Calculations with optPBE-vdW in VASP give the substitution energy, distance to the site's neighbours and change in volume per atom shown here. The set holds 6 point defects in crystals that contain selenium.

```
crystal     crystal structure                      defect  substitution energy (eV)  mean distance to neighbours (Å)  change in volume (%)
PtSe2               CdI2 type  Li-doped, cell of 27 atoms                       0.1                             2.65                 -4.50
Cu2ZnSnSe4              I-42m  Si-doped, cell of 32 atoms                       0.1                             2.38                 -2.22
ZrSe2               CdI2 type  Mg-doped, cell of 27 atoms                       2.7                             2.75                 -1.59
Mg2GaCuSe4              I-42m  As-doped, cell of 40 atoms                       1.9                             2.51                  0.28
ZnSe                 wurtzite  Sn-doped, cell of 36 atoms                       3.6                             2.65                  1.70
WMo2Te4Se2              P-6m2  Sb-doped, cell of 36 atoms                       2.7                             2.77                  3.06
```

At the top of the range is Sb-doped WMo2Te4Se2, with the largest change in volume per atom: 3.06 %. At the bottom is Li-doped PtSe2, with -4.50 %. In most cases, the change in volume per atom is larger when the substitution energy is higher. This is a tendency, not a law. Take Mg-doped ZrSe2 and As-doped Mg2GaCuSe4. Mg-doped ZrSe2 has the higher substitution energy, 2.7 eV against 1.9 eV. But its change in volume per atom is smaller, -1.59 % against 0.28 %.

All defects here are neutral. Energies refer to atoms exchanged with the pure elements.